Computed values of volume per atom, elastic constant C13, Poisson's ratio and elastic constant C11: crystals of four elements

For each of 9 crystals of four elements, the table gives volume per atom, elastic constant C13, Poisson's ratio and elastic constant C11. The values come from calculations with PET-MAD-S 1.6, carried out in UPET.

| crystal | volume per atom (Å³) | C13 (GPa) | Poisson's ratio | C11 (GPa) |
|---|---|---|---|---|
| HfTiVN3 (P3m1) | 10.0 | 166.49 | 0.253 | 415.80 |
| HfTa2WC4 (R3m) | 11.2 | 188.45 | 0.261 | 452.60 |
| MgSnPbSe3 (P3m1) | 25.8 | 40.42 | 0.284 | 82.44 |
| CuAgIrRu (P3m1) | 14.2 | 87.90 | 0.296 | 377.19 |
| GaCuSeS (P3m1) | 20.6 | 43.56 | 0.334 | 100.06 |
| Zn2Cd3HgTe6 (P3m1) | 33.0 | 26.95 | 0.350 | 58.69 |
| Zn2CdHgS4 (P3m1) | 22.5 | 46.19 | 0.354 | 89.22 |
| LaSc2S4Cl (P4/mmm) | 28.9 | 34.86 | 0.367 | 89.36 |
| Ba2VBiN4 (P4mm) | 17.8 | 62.27 | 0.382 | 150.94 |

Of all entries, Zn2Cd3HgTe6 has the largest volume per atom, 33.0 Å³, and HfTiVN3 the smallest volume per atom, 10.0 Å³. Crystals with a higher elastic constant C13 tend to have a smaller volume per atom. An exception is HfTa2WC4: its elastic constant C13 is higher than that of HfTiVN3 (188.45 GPa against 166.49 GPa), but its volume per atom is larger (11.2 Å³ against 10.0 Å³).